# Table of volume per atom and density for crystals with the fcc structure

Each row gives one of 10 crystals with the fcc structure, with the volume per atom and density calculated with revPBE in the unnamed code.

```
crystal  volume per atom (Å³)  density (g/cm³)
Mo                      16.20              9.8
Ni                      11.11              8.8
Cu                      12.25              8.6
Cd                      23.97              7.8
Yb                      38.06              7.5
Cr                      12.09              7.1
Ba                      68.62              3.3
Sr                      57.64              2.5
Ca                      43.93              1.5
Rb                      95.72              1.5
```

Where the volume per atom is larger, the density is usually lower. Mo has a larger volume per atom than Cr (16.20 Å³ against 12.09 Å³). Its density, at 9.8 g/cm³, is nevertheless higher than the 7.1 g/cm³ of Cr. Mo is denser than Cr although its volume per atom is larger. The reason is the higher mean atomic mass, 96 u against 52 u, since density is the mean atomic mass divided by the volume per atom. Ba and Ca form a further exception: Ba has the larger volume per atom (68.62 Å³ against 43.93 Å³), yet its density is higher than that of Ca (3.3 g/cm³ against 1.5 g/cm³). Ba takes up more volume per atom than Ca and is still denser. This follows from its higher mean atomic mass, 137 u against 40 u, with density being mean atomic mass over volume per atom.